The table lists the density, maximum zone-centre phonon frequency without LO shift and mean nearest-neighbour distance of 7 crystals that contain lead, calculated with PET-OMat-S in UPET. The mean atomic mass column is derived from the formula, not from the calculations.

| crystal | mean atomic mass (u) | density (g/cm³) | max. phonon at Γ, no LO shift (cm⁻¹) | mean nearest-neighbour distance (Å) |
|---|---|---|---|---|
| AuRhPb4 (I422) | 188.1 | 12.7 | 131.3 | 2.9996 |
| Pb5SeS4 (I-4m2) | 124.3 | 5.5 | 219.1 | 2.8820 |
| Cd3PbSe4 (Amm2) | 107.5 | 5.5 | 164.7 | 2.7261 |
| TaPb2BiO6 (Pmm2) | 90.0 | 8.5 | 810.3 | 2.0981 |
| PbTiO3 (P6_3/mmc) | 60.6 | 7.8 | 803.9 | 2.0881 |
| Na2PbPN (P4/mmm) | 59.6 | 5.0 | 431.1 | 2.5101 |
| LaAl2PbO6 (R32) | 49.6 | 7.4 | 699.0 | 2.0251 |

Of all entries, TaPb2BiO6 has the highest maximum zone-centre phonon frequency without LO shift (810.3 cm⁻¹) and AuRhPb4 the lowest maximum zone-centre phonon frequency without LO shift (131.3 cm⁻¹). As a tendency, the maximum zone-centre phonon frequency without LO shift and the mean nearest-neighbour distance move in opposite directions. An exception appears when TaPb2BiO6 is compared with LaAl2PbO6. With a maximum zone-centre phonon frequency without LO shift of 810.3 cm⁻¹ against 699.0 cm⁻¹, TaPb2BiO6 has the higher maximum zone-centre phonon frequency without LO shift, while its mean nearest-neighbour distance (2.0981 Å) is larger than that of LaAl2PbO6 (2.0251 Å). For the 3 crystals that contain oxygen, the mean maximum zone-centre phonon frequency without LO shift is 771.1 cm⁻¹, against 236.6 cm⁻¹ for the rest.